For 15 point defects in crystals that contain germanium, the outward shift of the neighbours and defect formation energy were obtained from PET-OMat-S calculations in UPET and are collected in the following table.

| crystal | crystal structure | defect | mean outward shift of neighbours (Å) | defect formation energy (eV) |
|---|---|---|---|---|
| Si6GeC5 | R3 | Si vacancy (site 1 of 4), cell of 23 atoms | 0.630 | 4.4 |
| Si3Ge3SnC | R3m | Ge vacancy (site 3 of 3), cell of 31 atoms | -0.151 | 3.0 |
| Li2AuGe | F-43m | Au-on-Li antisite (next to 4 Ge and 4 Li), cell of 32 atoms | -0.011 | 0.8 |
| GeO2 | P4_2/mnm | Ge vacancy, −2% biaxial strain in the (001) plane, cell of 23 atoms | 0.059 | 11.0 |
| Si7Ge5 | Cm | Si vacancy (site 5 of 7), cell of 35 atoms | -0.272 | 3.0 |
| Si5Ge3 | C2/c | Ge-on-Si antisite (site 3 of 3), cell of 32 atoms | 0.041 | 0.0 |
| Ti3Ir3Si2Ge | P-6 | Ir-on-Si antisite (next to 6 Ir and 3 Ti), cell of 27 atoms | 0.051 | 1.3 |
| WMo3Si4Ge4 | P4mm | Si vacancy (next to 4 Ge, 5 Mo and 1 Si), cell of 23 atoms | -0.007 | 1.9 |
| Si2GeSn3N8 | Pm | Si vacancy (site 1 of 2), cell of 27 atoms | 0.306 | 9.8 |
| GeSnO4 | Cmmm | Sn vacancy, cell of 23 atoms | 0.046 | 10.3 |
| SiGeSn2O8 | P2 | Sn vacancy (site 1 of 2), cell of 47 atoms | 0.030 | 10.3 |
| SiGe | P-6m2 | Ge-on-Si antisite, cell of 36 atoms | 0.043 | -0.1 |
| Si3GeSn2C4 | R3m | Ge-on-C antisite (site 3 of 4), cell of 30 atoms | 0.274 | 0.1 |
| Mg2GeSnO6 | R3 | Sn-on-Ge antisite, cell of 40 atoms | 0.124 | 0.3 |
| Co2SiGe | P2_1 | Ge vacancy (next to 7 Co, 3 Ge and 3 Si), cell of 31 atoms | -0.042 | 1.2 |

Within this set, the defect formation energy and the outward shift of the neighbours appear to be unrelated. Among the crystals considered, the Si vacancy in Si6GeC5 has the largest outward shift of the neighbours, at 0.630 Å, while the smallest outward shift of the neighbours, -0.272 Å, is obtained for the Si vacancy in Si7Ge5.

Neutral defects are assumed throughout, and the pure elements serve as the reservoir with which atoms are exchanged.